The table below lists the heat capacity at 300 K, basal-plane thermal expansion coefficient at 300 K and maximum zone-centre phonon frequency without LO shift of 15 elemental crystals, calculated with PBEsol in VASP.

```json
[
  {"crystal": "C (P6_3/mmc)", "isobaric heat capacity at 300 K (J/(K·mol of atoms))": 6, "basal-plane thermal expansion coefficient at 300 K (×10⁻⁶/K)": 0.98, "max. phonon at Γ, no LO shift (cm⁻¹)": 1317.6},
  {"crystal": "B (R-3m)", "isobaric heat capacity at 300 K (J/(K·mol of atoms))": 11, "basal-plane thermal expansion coefficient at 300 K (×10⁻⁶/K)": 3.64, "max. phonon at Γ, no LO shift (cm⁻¹)": 1182.7},
  {"crystal": "Li (R-3m)", "isobaric heat capacity at 300 K (J/(K·mol of atoms))": 23, "basal-plane thermal expansion coefficient at 300 K (×10⁻⁶/K)": 32.43, "max. phonon at Γ, no LO shift (cm⁻¹)": 283.3},
  {"crystal": "Rh (P6_3/mmc)", "isobaric heat capacity at 300 K (J/(K·mol of atoms))": 25, "basal-plane thermal expansion coefficient at 300 K (×10⁻⁶/K)": 7.37, "max. phonon at Γ, no LO shift (cm⁻¹)": 253.0},
  {"crystal": "Rh (R-3m)", "isobaric heat capacity at 300 K (J/(K·mol of atoms))": 25, "basal-plane thermal expansion coefficient at 300 K (×10⁻⁶/K)": 7.60, "max. phonon at Γ, no LO shift (cm⁻¹)": 236.4},
  {"crystal": "Ti (P6/mmm)", "isobaric heat capacity at 300 K (J/(K·mol of atoms))": 24, "basal-plane thermal expansion coefficient at 300 K (×10⁻⁶/K)": 10.70, "max. phonon at Γ, no LO shift (cm⁻¹)": 223.5},
  {"crystal": "Os (hcp)", "isobaric heat capacity at 300 K (J/(K·mol of atoms))": 24, "basal-plane thermal expansion coefficient at 300 K (×10⁻⁶/K)": 4.23, "max. phonon at Γ, no LO shift (cm⁻¹)": 221.5},
  {"crystal": "Ir (hcp)", "isobaric heat capacity at 300 K (J/(K·mol of atoms))": 25, "basal-plane thermal expansion coefficient at 300 K (×10⁻⁶/K)": 6.24, "max. phonon at Γ, no LO shift (cm⁻¹)": 206.3},
  {"crystal": "Ir (R-3m)", "isobaric heat capacity at 300 K (J/(K·mol of atoms))": 25, "basal-plane thermal expansion coefficient at 300 K (×10⁻⁶/K)": 6.07, "max. phonon at Γ, no LO shift (cm⁻¹)": 195.0},
  {"crystal": "Sn (P6_3/mmc)", "isobaric heat capacity at 300 K (J/(K·mol of atoms))": 24, "basal-plane thermal expansion coefficient at 300 K (×10⁻⁶/K)": 4.12, "max. phonon at Γ, no LO shift (cm⁻¹)": 188.7},
  {"crystal": "Ca (P6_3/mmc)", "isobaric heat capacity at 300 K (J/(K·mol of atoms))": 26, "basal-plane thermal expansion coefficient at 300 K (×10⁻⁶/K)": 19.85, "max. phonon at Γ, no LO shift (cm⁻¹)": 155.8},
  {"crystal": "Tc (hcp)", "isobaric heat capacity at 300 K (J/(K·mol of atoms))": 25, "basal-plane thermal expansion coefficient at 300 K (×10⁻⁶/K)": 7.40, "max. phonon at Γ, no LO shift (cm⁻¹)": 146.6},
  {"crystal": "Lu (hcp)", "isobaric heat capacity at 300 K (J/(K·mol of atoms))": 26, "basal-plane thermal expansion coefficient at 300 K (×10⁻⁶/K)": 5.70, "max. phonon at Γ, no LO shift (cm⁻¹)": 125.5},
  {"crystal": "Sr (hcp)", "isobaric heat capacity at 300 K (J/(K·mol of atoms))": 26, "basal-plane thermal expansion coefficient at 300 K (×10⁻⁶/K)": 21.05, "max. phonon at Γ, no LO shift (cm⁻¹)": 95.2},
  {"crystal": "Ba (hcp)", "isobaric heat capacity at 300 K (J/(K·mol of atoms))": 26, "basal-plane thermal expansion coefficient at 300 K (×10⁻⁶/K)": 16.70, "max. phonon at Γ, no LO shift (cm⁻¹)": 75.7}
]
```

The maximum zone-centre phonon frequency without LO shift and the heat capacity at 300 K broadly move in opposite directions. A crystal with a higher maximum zone-centre phonon frequency without LO shift will usually have a lower heat capacity at 300 K, though not always. The trend does not hold everywhere. Compare Rh (P6_3/mmc) and Sn, with a maximum zone-centre phonon frequency without LO shift of 253.0 cm⁻¹ and 188.7 cm⁻¹ respectively. Although Rh (P6_3/mmc) has the higher maximum zone-centre phonon frequency without LO shift, its heat capacity at 300 K of 25 J/(K·mol of atoms) is higher than the 24 J/(K·mol of atoms) found for Sn. Of the crystals in the table, C has the highest maximum zone-centre phonon frequency without LO shift (1317.6 cm⁻¹) and Ba the lowest maximum zone-centre phonon frequency without LO shift (75.7 cm⁻¹).